# The density, maximum zone-centre phonon frequency without LO shift and elastic constant C44 of crystals of space group P3m1 from calculation

Collected below are the density, maximum zone-centre phonon frequency without LO shift and elastic constant C44 of 9 crystals of space group P3m1, obtained from PET-MAD-S 1.6 calculations carried out with UPET.

```
crystal     density (g/cm³)  max. phonon at Γ, no LO shift (cm⁻¹)  C44 (GPa)
Al3As2P               3.278                                   430         37
Mg3Te2Se              3.620                                   312         13
SiPbP2                4.450                                   506          0
ScAl2Ga3N6            4.703                                   826         57
Zn2HgS3               5.478                                   338         19
HfSi2C3               6.163                                   897         30
ZrNbCN                7.460                                   690        140
TaNbMoP3              8.346                                   391        153
Ta2W2MoN5            14.317                                   544         79
```

Where the density is higher, the elastic constant C44 is usually higher too. A comparison of SiPbP2 with Al3As2P runs the other way. With 4.450 g/cm³ against 3.278 g/cm³, the density of SiPbP2 is higher, while its elastic constant C44, 0 GPa against 37 GPa, is lower. The elastic constant C44 ranges from 0 GPa for SiPbP2 to 153 GPa for TaNbMoP3.